### Calculated Fermi velocity and density of states near the Fermi level for a set of crystals of space group P3m1

Calculations with GPAW 26.7.0 at the PBEsol level supply the Fermi velocity and density of states near the Fermi level of the 9 crystals of space group P3m1 assembled in the table. Structural relaxation preceded the calculations and was performed with PBE. The mean atomic mass requires no calculation, since it is fixed by the formula of each crystal.

| crystal | mean Fermi velocity (×10⁵ m/s) | mean atomic mass (u) | DOS within 0.2 eV of the Fermi level (states/eV per atom) |
|---|---|---|---|
| ZnCuO2 | 2.1 | 40.2 | 0.7 |
| TiWN2 | 2.4 | 64.9 | 0.2 |
| NiCuMo | 3.7 | 72.7 | 1.1 |
| VInSnC | 2.7 | 74.1 | 0.7 |
| NiCuRu | 3.0 | 74.4 | 1.2 |
| HfSiSnC | 2.8 | 84.3 | 0.6 |
| GeSn2Pb | 4.1 | 129.3 | 0.2 |
| TaCdSb2 | 1.7 | 134.2 | 0.9 |
| TaWMo | 5.5 | 153.6 | 0.8 |

The 3 crystals that contain copper have a mean density of states near the Fermi level of 1.0 states/eV per atom, compared with 0.6 states/eV per atom for the remainder. Across the table, the density of states near the Fermi level and the mean atomic mass appear largely unrelated.